**Values of maximum atomic spin moment and band gap calculated for crystals that contain chlorine**

For 11 crystals that contain chlorine, the maximum atomic spin moment and band gap were calculated with SCAN. The calculations were performed with VASP 6.6.1, and the results are collected in the table. All calculations were performed on structures previously relaxed with PBEsol. The mean atomic mass is given for reference and is derived from the chemical formula alone.

```
crystal              mean atomic mass (u)  max. spin moment of an atom (μB)  band gap (eV)
NaLiMn2Cl6 (R3)                        35                              4.52            3.3
LiMnCl3 (R-3)                          34                              4.51            3.2
K3MoCl6 (Fm-3m)                        43                              2.46            2.4
Ba2NiI2Cl4 (I4/mmm)                    81                              1.54            1.9
MnBiS2Cl (C2/m)                        73                              4.48            1.1
FeCl3 (ReO3 type)                      41                              3.80            1.1
Cs2Cu2Br3Cl3 (Cm)                      74                              0.57            0.6
Cs2CrCl4 (I4/mmm)                      66                              3.77            0.0
Mn2NCl (P-4m2)                         40                              3.13            0.0
K2MoCl6 (Fm-3m)                        43                              1.79            0.0
MgCoAsCl (P3m1)                        48                              1.83            0.0
```

The maximum atomic spin moment is largest for NaLiMn2Cl6 (4.52 μB) and smallest for Cs2Cu2Br3Cl3 (0.57 μB). In general, a larger maximum atomic spin moment is accompanied by a lower mean atomic mass. An exception to this trend is MnBiS2Cl: its maximum atomic spin moment is larger than that of K3MoCl6 (4.48 μB vs 2.46 μB), yet its mean atomic mass is higher (73 u vs 43 u). The maximum atomic spin moment of NaLiMn2Cl6 is 4.52 μB, close to the 4.48 μB of MnBiS2Cl, whereas the mean atomic mass is 35 u for NaLiMn2Cl6 and 73 u for MnBiS2Cl.